Crystals that contain aluminium: minimum direct gap, density and mean nearest-neighbour distance

For 16 crystals that contain aluminium, minimum direct gap, density and mean nearest-neighbour distance were computed at the LDA level using GPAW 26.7.0 and are summarized in the table.

```
crystal	minimum direct gap (eV)	density (g/cm³)	mean nearest-neighbour distance (Å)
Al3BSb4 (P-4m2)	0.197	4.72	2.521
AlGaO3 (R3m)	3.059	5.09	1.877
Al6As5P (P3m1)	2.000	3.57	2.417
GaAl3N4 (P-4m2)	3.353	4.05	1.893
LuYAl2O6 (P4/mmm)	3.544	7.14	1.968
AlInAsP (P3m1)	0.853	4.39	2.451
AlBPN (P3m1)	1.375	3.06	1.754
ScAlN2 (P3m1)	3.283	3.49	1.925
YAlIn2N4 (P2/m)	1.025	7.12	2.187
AlTlSe2 (I4/mcm)	0.161	6.69	2.585
GaAlN2 (P-4m2)	2.961	4.75	1.903
Al4Bi2SbAs (P-42m)	0.405	5.36	2.568
Al2GaAs3 (P3m1)	1.118	4.31	2.438
AlH2N (P3m1)	4.747	1.93	1.333
ScAlN2 (P4/mmm)	0.512	4.30	2.126
ZnAl2Se2S2 (Cmm2)	2.163	3.85	2.308
```

The minimum direct gap ranges from 0.161 eV for AlTlSe2 to 4.747 eV for AlH2N. Crystals with a larger minimum direct gap tend to have a smaller mean nearest-neighbour distance. Compared with AlBPN, LuYAl2O6 has a larger minimum direct gap (3.544 eV against 1.375 eV), while its mean nearest-neighbour distance is larger (1.968 Å against 1.754 Å).